This report covers 7 films that contain oxygen. Their ionisation energy, band gap and electron affinity were obtained from HSEsol calculations carried out with the unnamed code. The crystal structures were relaxed beforehand with HSE06, a different method from the one used for these values.

| crystal | crystal structure | film | ionisation energy (eV) | band gap (eV) | electron affinity (eV) |
|---|---|---|---|---|---|
| ScHfTaO6(100) | P4_2nm | 4.8 Å | 8.88 | 5.6 | 3.319 |
| ZrGe2O6(11-20) | P-31m | 9.8 Å | 8.72 | 5.4 | 3.350 |
| YTaO4(110) | C2/c | 14.2 Å | 6.31 | 5.3 | 0.957 |
| ZnGeO3(10-11) | R-3 | 16.5 Å | 8.19 | 3.6 | 4.636 |
| Sr2ScBiO6(11-20) | R-3 | 8.7 Å | 6.91 | 2.7 | 4.182 |
| CuWO4(010) | P2/c | 5.5 Å | 8.31 | 2.6 | 5.690 |
| SnPb3O6(11-20) | R-3 | 11.9 Å | 5.83 | 1.9 | 3.907 |

Sorted from the largest band gap to the smallest band gap, the list starts with ScHfTaO6(100) at 5.6 eV and ends with SnPb3O6(11-20) at 1.9 eV. Most crystals with a higher ionisation energy also show a larger band gap, but this holds as a tendency rather than a rule. Compare CuWO4(010) with YTaO4(110). Although CuWO4(010) has a higher ionisation energy (8.31 eV versus 6.31 eV), its band gap is smaller (2.6 eV versus 5.3 eV).